The table lists the density and effective electron mass of 9 crystals that contain fluorine, which we calculate with PBEsol+D3(BJ) in SIESTA 5.4.2.

\begin{tabular}{lrr}
\hline
crystal & density (g/cm³) & electron mass (mₑ) \\
\hline
GaInH6N2F6 (Cm) & 3.6 & 0.56 \\
Cd3Cl4F2 (I4/mmm) & 3.6 & 0.31 \\
Cd3BrCl3F2 (Fmm2) & 3.9 & 0.31 \\
Cd3Br2Cl2F2 (Fmmm) & 4.1 & 0.29 \\
RbCdF3 (cubic perovskite) & 5.0 & 0.42 \\
Cs2InBiF6 (Fm-3m) & 5.4 & 0.38 \\
Cs2NaBiF6 (Fm-3m) & 5.5 & 1.52 \\
Cs2CuBiF6 (Fm-3m) & 6.2 & 0.93 \\
NaAgAu2F8 (I422) & 6.8 & 1.61 \\
\hline
\end{tabular}

The effective electron mass tends to rise with the density: where the density is higher, the effective electron mass is mostly larger too. Cd3Br2Cl2F2 and GaInH6N2F6 go against this tendency: Cd3Br2Cl2F2 has the higher density (4.1 g/cm³ against 3.6 g/cm³), yet its effective electron mass is smaller, 0.29 mₑ against 0.56 mₑ. Averaged over the 3 crystals that contain chlorine, the density is 3.9 g/cm³, against 5.4 g/cm³ for the remaining crystals.